For this comparison I took 6 crystals that contain oxygen and calculated their band gaps with LDA, using SIESTA 5.4.2. The atomic positions and cells had been relaxed with PBEsol before I ran these calculations. I include the mean atomic mass for reference. It depends only on the formula.

```
crystal             mean atomic mass (u)  band gap (eV)
Li2CrO4 (Cmcm)                        19          2.442
SiO2 (C222_1)                         20          5.700
MgAl2O4 (spinel)                      20          5.266
Cr2CuO4 (spinel)                      33          0.000
Sr2YNbO6 (P4/mmm)                     45          0.197
Ba2TiNbO6 (P4/mmm)                    51          0.000
```

As a rule of thumb, the mean atomic mass and the band gap pull in opposite directions here: where the mean atomic mass is higher, the band gap tends to be smaller. The rule does not hold for SiO2 compared with Li2CrO4. Its mean atomic mass is higher (20 u versus 19 u), but its band gap is larger (5.700 eV versus 2.442 eV).